Crystals that contain antimony: effective hole masses

This table holds calculated effective hole masses for 9 crystals that contain antimony. The method was PBEsol+D3(BJ), and the program was GPAW. The input structures had been relaxed with PBEsol first. The mean atomic mass is not a calculated result. It follows from the formula.

```
crystal          structure  hole mass (mₑ)  mean atomic mass (u)
B4Sb3P               P-43m            0.35                    55
B4SbP3               P-43m            0.30                    32
NaLaMg4Sb4            P2/m            0.24                    75
Al3Ga3SbAs3P2           Cm            0.21                    58
BSb            zinc blende            0.20                    66
Al3InSbAs3              Cm            0.16                    68
Al2GaSb2As            Imm2            0.13                    74
Al2InSb3              P3m1            0.11                    89
Ga5SbAs2P2              Cm            0.11                    68
```

Group 1: the 3 crystals that contain boron, mean effective hole mass 0.28 mₑ. Group 2: all others, mean effective hole mass 0.16 mₑ. In most cases, where the effective hole mass is larger, the mean atomic mass is lower. Not all pairs follow the trend. NaLaMg4Sb4 has a larger effective hole mass than Al3InSbAs3 (0.24 mₑ vs. 0.16 mₑ). Its mean atomic mass is higher, though: 75 u vs. 68 u.

Not every crystal here is known to be makeable. Some exist only on paper. These calculations do not settle that question.